**Films with (001) faces: ionisation energy, electron affinity and band gap**

Listed: ionisation energy, electron affinity and band gap of 12 films with (001) faces. All values were calculated with LAK in VASP 6.6.1. The calculations used structures previously relaxed with PBE.

\begin{tabular}{lrrrrr}
\hline
crystal & crystal structure & film & ionisation energy (eV) & electron affinity (eV) & band gap (eV) \\
\hline
KBr(001) & rock salt & 13.4 Å & 6.015 & 1.4 & 4.622 \\
LiAlO2(001) & P4\_12\_12 & 6.3 Å & 6.690 & 2.3 & 4.362 \\
LuScO3(001) & C2/m & 5.9 Å & 6.385 & 2.3 & 4.038 \\
TiO2(001) & C2/m & 12.7 Å & 7.311 & 4.3 & 3.028 \\
LuNbO4(001) & P2\_1 & 5.3 Å & 4.150 & 1.4 & 2.731 \\
GeO2(001) & P4\_12\_12 & 7.3 Å & 8.490 & 5.9 & 2.631 \\
NiWO4(001) & P2/c & 9.9 Å & 7.903 & 5.9 & 1.982 \\
KSeClO3(001) & – & 7 Å, Se at the surface & 6.033 & 4.4 & 1.603 \\
Si(001) & diamond & 20.5 Å, H-capped & 5.120 & 3.7 & 1.436 \\
ScN(001) & rock salt & 11.3 Å & 3.835 & 3.2 & 0.590 \\
CoSbS(001) & P2\_13 & 8.8 Å & 4.926 & 4.4 & 0.489 \\
SnO2(001) & I4\_1/amd & 15.6 Å & 6.655 & 6.3 & 0.374 \\
\hline
\end{tabular}

A tendency is seen for the electron affinity to be smaller in crystals whose band gap is larger. GeO2(001) and ScN(001) run against this. GeO2(001) has the larger band gap (2.631 eV against 0.590 eV), but its electron affinity, 5.9 eV, is larger than the 3.2 eV of ScN(001). The band gap of KBr(001), 4.622 eV, is the largest band gap in the table. At the other end stands SnO2(001) with 0.374 eV.